Calculated volumes per atom, crystals of 5 elements

The table covers 9 crystals of 5 elements. Their volumes per atom were not measured but calculated, using SG4 as implemented in VASP. No calculation was needed for the mean atomic mass, which followed from the formula.

```
crystal,structure,mean atomic mass (u),volume per atom (Å³)
Ti2Al2NiCu2Pt,P-4m2,66,13.467
ZrZnCuAgSe4,I-4,80,23.864
Ti2Al2Cu2PtRh,P-4m2,72,13.891
CuAgHgSnSe4,I-4,101,25.665
CdCu4HgSi2O8,Pm,47,11.802
Ti2Al2Cu2PtIr,P-4m2,83,13.936
ZnCdCu4Ge2Te8,C2,100,27.219
Ti2Al2Cu2PdPt,P-4m2,72,14.089
Al2In3AsP2N2,Pm,56,19.206
```

In most pairs of crystals, the one with the larger volume per atom also had the higher mean atomic mass. Not every pair followed it. Al2In3AsP2N2 had a larger volume per atom than Ti2Al2Cu2PtRh (19.206 Å³ against 13.891 Å³), but a mean atomic mass of 56 u, which was lower than the 72 u of Ti2Al2Cu2PtRh. The volume per atom ranged from 11.802 Å³ for CdCu4HgSi2O8 to 27.219 Å³ for ZnCdCu4Ge2Te8.